Calculations with PBEsol in the unnamed plane-wave code give the longitudinal speed of sound, electron–phonon coupling constant, c-axis phonon-limited resistivity at 300 K and maximum zone-centre phonon frequency without LO shift of 6 crystals of space group P-31m. The table collects the results.

| crystal | longitudinal speed of sound (km/s) | electron–phonon coupling λ | c-axis phonon-limited resistivity at 300 K (μΩ cm) | max. phonon at Γ, no LO shift (cm⁻¹) |
|---|---|---|---|---|
| V6CN2 | 8.7 | 0.392 | 26 | 714 |
| Ta6CN2 | 5.6 | 0.339 | 18 | 711 |
| Nb6CN2 | 7.3 | 0.316 | 22 | 662 |
| Ti2N | 8.4 | 0.513 | 82 | 605 |
| Sc6O | 6.2 | 0.442 | 30 | 376 |
| Y6O | 4.4 | 0.598 | 46 | 300 |

On the whole, the maximum zone-centre phonon frequency without LO shift is lower where the electron–phonon coupling constant is larger. This is a tendency, not a law. V6CN2 is an exception. Its electron–phonon coupling constant is larger than that of Nb6CN2 (0.392 against 0.316). Yet its maximum zone-centre phonon frequency without LO shift, 714 cm⁻¹, is higher than that of Nb6CN2, 662 cm⁻¹. Consider the 3 crystals that contain carbon. Their mean maximum zone-centre phonon frequency without LO shift is 696 cm⁻¹. The remaining crystals average 427 cm⁻¹.